Listed below are the mean nearest-neighbour distance and effective electron mass of 8 crystals of space group R3 that contain sulfur, as calculated with PBE in VASP 6.6.1.

```
crystal,mean nearest-neighbour distance (Å),electron mass (mₑ)
NaH6SO6F,1.1777,0.68
NaLiNbPS6,2.2068,1.26
TiAg2WS6,2.3270,0.61
NaLiNb2S6,2.3788,0.61
Mg2NbAlS6,2.3866,0.76
ScAl2GaS6,2.4127,0.85
NaLiNbSbS6,2.4859,0.34
GaIn2BiS6,2.5468,0.80
```

Values of the mean nearest-neighbour distance range from 1.1777 Å for NaH6SO6F to 2.5468 Å for GaIn2BiS6. When the crystals are compared by effective electron mass, no consistent pattern in the mean nearest-neighbour distance emerges.